For 10 crystals that contain chlorine we calculated the density of states near the Fermi level and volume per atom with r2SCAN+rVV10, using VASP. The results are collected in the table below. The mean atomic mass follows from the formula, so it does not depend on the method used.

| crystal | structure | DOS within 0.2 eV of the Fermi level (states/eV per atom) | volume per atom (Å³) | mean atomic mass (u) |
|---|---|---|---|---|
| SCl6 | Im-3m | 0.78 | 25.323 | 35 |
| ScCl | R-3m | 1.55 | 23.280 | 40 |
| FeCl2 | R-3m | 0.72 | 20.567 | 42 |
| VMoP2Cl2 | P-6m2 | 0.82 | 17.181 | 47 |
| NbAlAs2Cl2 | P2/m | 0.44 | 20.938 | 57 |
| MoCl | R-3m | 0.90 | 17.285 | 66 |
| CsKAgAuCl6 | F-43m | 0.22 | 26.109 | 69 |
| BaPbNCl | Pmm2 | 0.24 | 26.675 | 98 |
| NbAlBi2Cl2 | P2/m | 0.63 | 25.230 | 101 |
| BaPbAsCl | Pmm2 | 0.20 | 32.449 | 114 |

The table shows an inverse tendency between density of states near the Fermi level and volume per atom. A higher density of states near the Fermi level mostly comes with a smaller volume per atom. When SCl6 and NbAlAs2Cl2 are compared, the tendency is reversed: SCl6 has the higher density of states near the Fermi level, 0.78 states/eV per atom against 0.44 states/eV per atom, yet its volume per atom is larger, 25.323 Å³ against 20.938 Å³.